Below are the surface energy and mean nearest-neighbour distance of 17 films that contain oxygen, each obtained from a MACE-MPA-0+D3(BJ) calculation in MACE.

| crystal | crystal structure | film | surface energy (J/m²) | mean nearest-neighbour distance (Å) |
|---|---|---|---|---|
| NaNO2(010) | Imm2 | 8.1 Å | 0.56 | 1.5425 |
| BaSr4O5(010) | Immm | 10.4 Å | 0.68 | 2.5278 |
| Bi2SeO2(101) | I4/mmm | 7.5 Å | 0.69 | 2.3499 |
| TaInO4(010) | P2/c | 5.8 Å | 1.03 | 1.9459 |
| Na2Be2O3(001) | P2_1/c | 7.4 Å | 1.07 | 1.7790 |
| Mg2Pt3O8(0001) | R-3m | 4.8 Å | 1.08 | 1.9536 |
| MgZnO2(110) | P4/mmm | 4.2 Å | 1.08 | 2.1229 |
| HfGeO4(100) | Cmmm | 9.7 Å | 1.11 | 1.9191 |
| Mg5ZnO6(100) | C2/m | 19.2 Å | 1.17 | 2.1000 |
| ZnO(11-20) | wurtzite | 9.9 Å | 1.25 | 1.9500 |
| SnSiO4(100) | P-42_1m | 6.7 Å | 1.27 | 1.8008 |
| Au2O3(010) | Fdd2 | 9.6 Å | 1.29 | 1.9951 |
| LaLuO3(11-20) | P3m1 | 7.5 Å | 1.35 | 2.1884 |
| Ti2O3(100) | Pnma | 15.8 Å | 1.47 | 2.0069 |
| GeO2(001) | P4_12_12 | 7.2 Å | 1.52 | 1.7271 |
| ScInO3(11-20) | R3c | 5.4 Å | 1.60 | 2.0466 |
| Al2Ga2SiO8(001) | C2/m | 14.9 Å | 1.71 | 1.7914 |

No clear relation between the surface energy and the mean nearest-neighbour distance is seen in this table. The largest mean nearest-neighbour distance belongs to BaSr4O5(010), at 2.5278 Å. The smallest mean nearest-neighbour distance belongs to NaNO2(010), at 1.5425 Å.